Table of elastic constant C11 and elastic constant C12 for crystals that contain phosphorus

In the table, 8 crystals that contain phosphorus are given with their elastic constant C11 and elastic constant C12, which were obtained from PBEsol calculations in ABINIT 10.8.3. Mean atomic masses are taken from the formulas and are not results of the calculations.

\begin{tabular}{lrrrr}
\hline
crystal & structure & mean atomic mass (u) & C11 (GPa) & C12 (GPa) \\
\hline
KSnP & P6\_3mc & 62.9 & 68 & 19.1 \\
ZnSnP2 & I-42d & 61.5 & 107 & 54.1 \\
Al6SbP5 & P3m1 & 36.5 & 138 & 54.5 \\
Ga2InP3 & I-4m2 & 57.9 & 145 & 30.6 \\
AlGa2AsP2 & I-4m2 & 50.5 & 153 & 30.4 \\
Al2GaP3 & I-4m2 & 36.1 & 160 & 34.9 \\
GaAlP2 & P-4m2 & 39.7 & 163 & 34.9 \\
Al3P2N & P3m1 & 26.2 & 163 & 67.5 \\
\hline
\end{tabular}

The 5 crystals that contain aluminium have a mean elastic constant C11 of 155 GPa, the others one of 107 GPa. Crystals with a higher mean atomic mass tend to have a lower elastic constant C11. An exception is found for AlGa2AsP2 and Al6SbP5: the mean atomic mass of AlGa2AsP2 is higher (50.5 u against 36.5 u), yet its elastic constant C11 is higher (153 GPa against 138 GPa).